### Crystals that contain zirconium and their calculated mean nearest-neighbour distance and density

For 18 crystals that contain zirconium we calculated the mean nearest-neighbour distance and density with optB88-vdW in VASP, and the table collects the results.

| crystal | structure | mean nearest-neighbour distance (Å) | density (g/cm³) |
|---|---|---|---|
| ZrSe2 | fluorite | 2.859 | 5.8 |
| ZrZn2 | cubic Laves | 2.760 | 7.3 |
| ZrSe2 | R-3m | 2.707 | 5.2 |
| ZrSe2 | P2_1/c | 2.687 | 5.8 |
| ZrTaSiGe | Pmmm | 2.675 | 8.7 |
| ZrAlNi2 | Heusler | 2.649 | 6.8 |
| ZrGaNi | P-62m | 2.586 | 7.7 |
| ZrS2 | CdI2 type | 2.575 | 3.8 |
| ZrHfSO | P3m1 | 2.441 | 8.9 |
| ZrC | rock salt | 2.357 | 6.5 |
| ZrHf2C3 | P-3m1 | 2.330 | 10.5 |
| ZrN | rock salt | 2.298 | 7.2 |
| BaZrO3 | cubic perovskite | 2.287 | 6.1 |
| PbZrO3 | cubic perovskite | 2.258 | 7.9 |
| ZrMoN2 | P312 | 2.229 | 8.0 |
| ZrNb5N6 | Cmmm | 2.213 | 7.9 |
| BaSrZrTiO6 | F-43m | 2.172 | 5.6 |
| BaZrAl2O6 | P4/mmm | 2.010 | 5.9 |

Of all the crystals here, ZrHf2C3 has the highest density, at 10.5 g/cm³, and ZrS2 has the lowest, at 3.8 g/cm³. In this table there is no clear connection between the density and the mean nearest-neighbour distance.

ZrSe2 (P2_1/c) (5.8 g/cm³) and BaZrAl2O6 (5.9 g/cm³) are close in density. In mean nearest-neighbour distance they are clearly apart, at 2.687 Å and 2.010 Å. Averaged over the 3 crystals that contain selenium, the density is 5.6 g/cm³. Over the remaining crystals it is 7.3 g/cm³. One caution: from calculations like these we cannot tell whether all of these crystals can be made, and some of them exist only on paper.